Defect formation energy and gap between filled and empty levels of point defects in crystals that contain lanthanum, a worked exercise

We begin with a table of 13 point defects in crystals that contain lanthanum, giving the defect formation energy and gap between filled and empty levels of each as calculated with r2SCAN in the program VASP.

| crystal | crystal structure | defect | defect formation energy (eV) | gap between filled and empty levels (eV) |
|---|---|---|---|---|
| LaBi2ClO4 | P4/mmm | La-on-Bi antisite, cell of 32 atoms | -6.2 | 2.20 |
| LiLa2FeO6 | R-3 | Li interstitial, cell of 41 atoms | -0.2 | 0.00 |
| LaCl3 | P6_3/m | Cl vacancy, cell of 23 atoms | 0.5 | 0.56 |
| LaYH6O6 | P-6 | H vacancy (site 2 of 2), cell of 27 atoms | 2.7 | 1.10 |
| LaAlSi | I4_1md | Al-on-La antisite, cell of 30 atoms | 4.3 | 0.00 |
| CaLa2S4 | I-42d | S vacancy, cell of 27 atoms | 4.6 | 0.28 |
| La4BiSb3 | Pm-3m | La vacancy (next to 2 Bi and 4 Sb), cell of 31 atoms | 5.9 | 0.00 |
| Ba2LaTaO6 | R-3 | Ta interstitial, cell of 31 atoms | 6.1 | 0.65 |
| La2LuY3O9 | P3m1 | O vacancy (site 6 of 9), cell of 44 atoms | 6.8 | 1.27 |
| La5YO9 | Cm | O vacancy (site 4 of 9), cell of 44 atoms | 6.9 | 0.72 |
| LaScAl2O6 | Imm2 | Sc vacancy, cell of 39 atoms | 12.5 | 0.00 |
| LaYP2O8 | I-4m2 | P vacancy (site 2 of 2), cell of 35 atoms | 16.8 | 1.17 |
| La3NbO7 | Cmcm | Nb vacancy, cell of 43 atoms | 17.5 | 0.00 |

Knowing the defect formation energy of a crystal in this table tells us little about its gap between filled and empty levels.

We treat the defects as neutral and quote their energies for exchange of atoms with the pure elements.